Calculated distance to the site's neighbours and change in volume per atom of point defects in crystals that contain silicon

This section reports the distance to the site's neighbours and change in volume per atom of 12 point defects in crystals that contain silicon. The values were computed at the SevenNet-l3i5 level using SevenNet.

| crystal | crystal structure | defect | mean distance to neighbours (Å) | change in volume (%) |
|---|---|---|---|---|
| Nb5Si3 | P6_3/mcm | As-doped, cell of 32 atoms | 2.8394 | 0.66 |
| TiTaW2Si4 | Pmm2 | 6.25% Zn | 2.8024 | 0.67 |
| TiSi | Pnma | 25% Sb | 2.7484 | 9.57 |
| Si3GeSn4 | Pm | 12.5% Sb | 2.6912 | 0.41 |
| Hf3Ti5Si8 | Pm | 6.25% Al | 2.6850 | 0.94 |
| TiCo2NiSi2 | Pmc2_1 | 12.5% Al | 2.5835 | 0.86 |
| Si3Ge4C | P3m1 | 16.7% Mn | 2.5098 | -1.55 |
| Si6Ge5C | P3m1 | Al-doped, cell of 36 atoms | 2.4706 | 0.79 |
| SiO2 | P1 | P-doped, cell of 24 atoms | 2.2122 | 1.61 |
| SrSiO3 | C2/c | In-doped, cell of 30 atoms | 2.0444 | 4.09 |
| Si5SnN8 | Pm | B-doped, cell of 28 atoms | 1.6872 | -2.67 |
| CaFe2Si4O12 | C2 | F-doped, cell of 38 atoms | 1.6693 | 1.40 |

There is no discernible relation between the change in volume per atom and the distance to the site's neighbours in these data. The change in volume per atom ranges from -2.67 % for B-doped Si5SnN8 to 9.57 % for TiSi with 25% Sb.